The minimum direct gaps of crystals that contain phosphorus

This table gives the minimum direct gaps for 7 crystals that contain phosphorus. The values come from calculations with PW91, done in PySCF 2.15.1. The structures used here come from an earlier relaxation with PBE. The column with the mean atomic mass is not a computed result. It is derived from the formula.

| crystal | structure | mean atomic mass (u) | minimum direct gap (eV) |
|---|---|---|---|
| Al2AsP | P3m1 | 40.0 | 1.88 |
| Al2InP3 | P3m1 | 43.6 | 1.72 |
| Al2InP3 | Pmm2 | 43.6 | 1.63 |
| AlGa5P6 | P3m1 | 46.8 | 1.55 |
| Ga2AsP | P3m1 | 61.3 | 0.63 |
| Al2In2SbAs2P | Pmm2 | 73.3 | 0.38 |
| BaPSe3 | P2_1/c | 81.0 | 2.10 |

In this table, the mean atomic mass and the minimum direct gap show no clear relation. The minimum direct gap of BaPSe3 is 2.10 eV, the largest in the table. The minimum direct gap of Al2In2SbAs2P is 0.38 eV, the smallest.